Calculated volume per atom, formation energy and band gap of crystals of space group P31m

For 12 crystals of space group P31m, the volume per atom, formation energy and band gap were calculated with PBE, using VASP, and are given below.

```
crystal      volume per atom (Å³)  formation energy (eV/atom)  band gap (eV)
B6SbP2N3                     9.82                       0.150            0.0
Al3Ga2BN6                   10.06                      −0.971            3.2
TaSi5C6                     11.09                      −0.052            0.0
Al3Ga2InN6                  11.82                      −0.805            2.0
AlIn5N6                     15.01                      −0.139            0.2
Li4Se6CO                    18.68                      −0.387            0.0
Na2SeO                      20.16                      −0.971            0.6
Ga6As3P2N                   20.40                      −0.282            0.0
Cu6BrCl5                    20.53                      −0.391            0.6
Al3Ga2InP6                  21.67                      −0.483            1.6
Al3Ga2InAs6                 24.51                      −0.386            0.6
Al3Ga2InSb6                 31.08                      −0.145            0.2
```

Where the formation energy was higher, the band gap was usually smaller. The tendency did not hold for AlIn5N6 and Li4Se6CO. AlIn5N6 had a formation energy of −0.139 eV/atom and a band gap of 0.2 eV, while Li4Se6CO had −0.387 eV/atom and 0.0 eV, so the higher formation energy came with the larger band gap.

PBE usually gives volumes slightly larger than measured, and so densities slightly too low.